## Maximum shift of a host atom and outward shift of the neighbours computed for point defects in crystals that contain phosphorus

Below are the maximum shift of a host atom and outward shift of the neighbours of 13 point defects in crystals that contain phosphorus. The calculations used PBEsol as implemented in VASP 6.6.1.

```
crystal      crystal structure                                               defect  max. shift of a host atom (Å)  mean outward shift of neighbours (Å)
Al2In3As2P3                 Cm     P-on-In antisite (site 2 of 3), cell of 30 atoms                          0.144                                  -0.1
Al2In3AsP4                  Cm            P vacancy (site 2 of 4), cell of 29 atoms                          0.574                                  -0.3
SrCuP                 P6_3/mmc                         Sr vacancy, cell of 23 atoms                          0.069                                   0.0
NaZnP                   P4/nmm                  Zn-on-Na antisite, cell of 24 atoms                          0.041                                   0.0
Ga3In3As5P                Pmm2           As vacancy (site 1 of 3), cell of 23 atoms                          0.701                                  -0.2
GaInP2                   P-4m2                         In vacancy, cell of 31 atoms                          0.360                                  -0.3
ZnGeP2                   P-4m2                  Zn-on-Ge antisite, cell of 32 atoms                          0.045                                   0.0
Al3AsP2                   P3m1     Al-on-P antisite (site 1 of 2), cell of 24 atoms                          0.205                                   0.2
Nb2AsP                      Cm     P-on-Nb antisite (site 1 of 4), cell of 24 atoms                          0.101                                   0.0
In5AsP4                    R3m    As-on-In antisite (site 2 of 5), cell of 30 atoms                          0.033                                   0.0
In2SbP                    P3m1  In vacancy (next to 1 P and 3 Sb), cell of 35 atoms                          0.599                                  -0.5
SrCo2P2                 I4/mmm                         Co vacancy, cell of 24 atoms                          0.184                                  -0.2
AlIn4AsP4                  R3m    Al-on-In antisite (site 3 of 4), cell of 30 atoms                          0.160                                  -0.1
```

Of all entries, the As vacancy in Ga3In3As5P has the largest maximum shift of a host atom (0.701 Å) and the As-on-In antisite in In5AsP4 the smallest maximum shift of a host atom (0.033 Å). Compared pair by pair, the crystal whose maximum shift of a host atom is larger usually has the smaller outward shift of the neighbours. The Al-on-P antisite in Al3AsP2 and the P-on-In antisite in Al2In3As2P3 run counter to this tendency. The maximum shift of a host atom of the Al-on-P antisite in Al3AsP2 (0.205 Å) exceeds that of the P-on-In antisite in Al2In3As2P3 (0.144 Å), whereas the outward shift of the neighbours of the Al-on-P antisite in Al3AsP2 (0.2 Å) is larger than that of the P-on-In antisite in Al2In3As2P3 (-0.1 Å). Averaged over the 7 crystals that contain indium, the maximum shift of a host atom is 0.367 Å. For the rest it is 0.107 Å.